## Table of gap between filled and empty levels and outward shift of the neighbours for point defects in crystals that contain tin

Values of gap between filled and empty levels and outward shift of the neighbours are given for 11 point defects in crystals that contain tin. All were calculated with r2SCAN in VASP.

```
crystal      crystal structure                                              defect  gap between filled and empty levels (eV)  mean outward shift of neighbours (Å)
SiGeSn2                  P-4m2                        Si vacancy, cell of 31 atoms                                     0.000                                 −0.46
SnPb4Te3Se2                R3m          Te vacancy (site 3 of 3), cell of 29 atoms                                     0.699                                 −0.16
Hf2GeSnO8                 Cmmm                 Ge-on-Hf antisite, cell of 24 atoms                                     2.446                                 −0.11
SnS2                     Fd-3m                         S vacancy, cell of 23 atoms                                     0.221                                  0.00
GeSnTeSe                   R3m                        Ge vacancy, cell of 27 atoms                                     0.000                                  0.06
Si3Ge2SnN8                  C2                        Ge vacancy, cell of 27 atoms                                     0.603                                  0.13
Si11Sn                      Cm  Sn-on-Si antisite (site 7 of 11), cell of 36 atoms                                     0.249                                  0.16
HfSiSn2O8                 Immm                        Sn vacancy, cell of 23 atoms                                     0.000                                  0.17
Si7Sn                    P-43m  Sn-on-Si antisite (next to 4 Si), cell of 32 atoms                                     0.371                                  0.18
Al2SnPbO6                   R3                        Sn vacancy, cell of 39 atoms                                     0.388                                  0.22
Hf2SnS6                      –   S vacancy (next to 3 Hf), sheet, cell of 26 atoms                                     0.000                                  0.32
```

The largest outward shift of the neighbours in the table belongs to the S vacancy in Hf2SnS6 (0.32 Å), the smallest outward shift of the neighbours to the Si vacancy in SiGeSn2 (−0.46 Å). In this set, the outward shift of the neighbours shows no clear dependence on the gap between filled and empty levels. Splitting the table into the 4 crystals that contain germanium and the rest gives a mean outward shift of the neighbours of −0.10 Å for the first group and 0.13 Å for the second.